# Young's modulus, band gap and longitudinal speed of sound across a set of crystals of space group P4/mmm

For 6 crystals of space group P4/mmm, the Young's modulus, band gap and longitudinal speed of sound were calculated with vdW-DF-cx using SIESTA 5.4.2, and the results are collected in the following table.

```
crystal	Young's modulus (GPa)	band gap (eV)	longitudinal speed of sound (km/s)
Li2SnPb	38.09	0.0	2.85
Na2BrF	42.74	4.7	4.24
YPbPS	109.61	0.0	4.66
TiPbSO2	177.16	0.2	5.67
Sc2AlInN4	333.31	0.8	8.37
TiVN2	463.98	0.0	9.76
```

No clear relation between the Young's modulus and the band gap is apparent in this table.

Whether all of these crystals can be made is not something calculations of this kind can show, and some exist only on paper.